### Crystals of space group Pm-3m: elastic constant C44, mean nearest-neighbour distance and bulk modulus

Below are the elastic constant C44, mean nearest-neighbour distance and bulk modulus of 13 crystals of space group Pm-3m, each obtained from a PET-OMat-S calculation in UPET.

```
crystal   C44 (GPa)  mean nearest-neighbour distance (Å)  bulk modulus (GPa)
La3InSi       14.90                                 3.09                33.2
Ag3SbTe4       7.33                                 2.99                55.7
Cu3SbTe4      10.34                                 2.88                65.4
Sc3MoN        57.56                                 2.38               113.2
Fe4N          25.16                                 2.05               125.6
MnCd3O4       48.65                                 2.36               127.8
ScIn3N4      121.74                                 2.33               164.1
Co4C          62.94                                 2.01               216.2
AlFe3C       107.67                                 2.02               216.5
TiCo3C        42.15                                 2.03               219.0
ScAl3N4      219.25                                 2.11               220.6
ScTi3N4      153.70                                 2.16               249.3
CoW15        132.91                                 2.74               281.2
```

ScAl3N4 has the highest elastic constant C44 in the table (219.25 GPa), and Ag3SbTe4 has the lowest elastic constant C44 (7.33 GPa). Where the elastic constant C44 is higher, the bulk modulus is usually higher too. ScIn3N4 runs against this: its elastic constant C44 is higher than that of TiCo3C (121.74 GPa against 42.15 GPa), yet its bulk modulus is lower (164.1 GPa against 219.0 GPa). Likewise, ScAl3N4 has a higher elastic constant C44 than CoW15 (219.25 GPa, 132.91 GPa), and still its bulk modulus of 220.6 GPa is lower than the 281.2 GPa found for CoW15. The 4 crystals that contain scandium have a mean elastic constant C44 of 138.06 GPa, the others one of 50.23 GPa.